Listed below are 8 crystals of space group R3 with their density and band gap. All values were computed with MS2 using VASP 6.6.1.

<table>
<tr><th>crystal</th><th>density (g/cm³)</th><th>band gap (eV)</th></tr>
<tr><td>CrAlMo4N6</td><td>8.009</td><td>0.0</td></tr>
<tr><td>LiTa2AgO6</td><td>8.272</td><td>2.5</td></tr>
<tr><td>Sc2AlBiO6</td><td>6.054</td><td>2.8</td></tr>
<tr><td>Hf3Si3N8</td><td>7.566</td><td>3.0</td></tr>
<tr><td>KLiNb2O6</td><td>4.290</td><td>3.0</td></tr>
<tr><td>NaLiNb2O6</td><td>4.479</td><td>3.3</td></tr>
<tr><td>Sc2AlInO6</td><td>4.909</td><td>4.2</td></tr>
<tr><td>LaSc2AlO6</td><td>5.069</td><td>4.8</td></tr>
</table>

Of the crystals listed, LaSc2AlO6 has the largest band gap (4.8 eV) and CrAlMo4N6 the smallest (0.0 eV). The table shows a broad inverse relation between density and band gap: a higher density usually accompanies a smaller band gap. The trend does not hold for LaSc2AlO6 relative to KLiNb2O6: density 5.069 g/cm³ against 4.290 g/cm³, band gap 4.8 eV against 3.0 eV. The crystal with the higher density thus has the larger band gap. Crystals that contain scandium (3 in the table) average 3.9 eV in band gap, against 2.4 eV for the others.